The table lists 6 crystals that contain arsenic together with their band gap on the k-point mesh, formation energy and maximum atomic spin moment, calculated with PBE+U in VASP. Zero stands for any gap under 0.1 eV.

```
crystal,structure,gap on the k-point mesh (eV),formation energy (eV/atom),max. spin moment of an atom (μB)
Eu2Os12As7,P-6,0.00,0.13,6.7
CsNi2As6O18,Cm,0.00,-1.59,1.7
EuIr2As2,P3_221,0.32,-0.61,6.7
K2CrAs2O8,Pba2,1.01,-1.92,2.1
TlCoAsO4,C2/c,2.23,-1.50,2.7
TlNiAsO4,C2/c,3.34,-1.47,1.8
```

Of all crystals listed, Eu2Os12As7 has the highest formation energy (0.13 eV/atom) and K2CrAs2O8 the lowest (-1.92 eV/atom). Crystals with a higher formation energy tend to have a larger maximum atomic spin moment as well. Of CsNi2As6O18 and K2CrAs2O8, it is CsNi2As6O18 that has the higher formation energy (-1.59 eV/atom, against -1.92 eV/atom for K2CrAs2O8). Its maximum atomic spin moment, however, is smaller: 1.7 μB against 2.1 μB.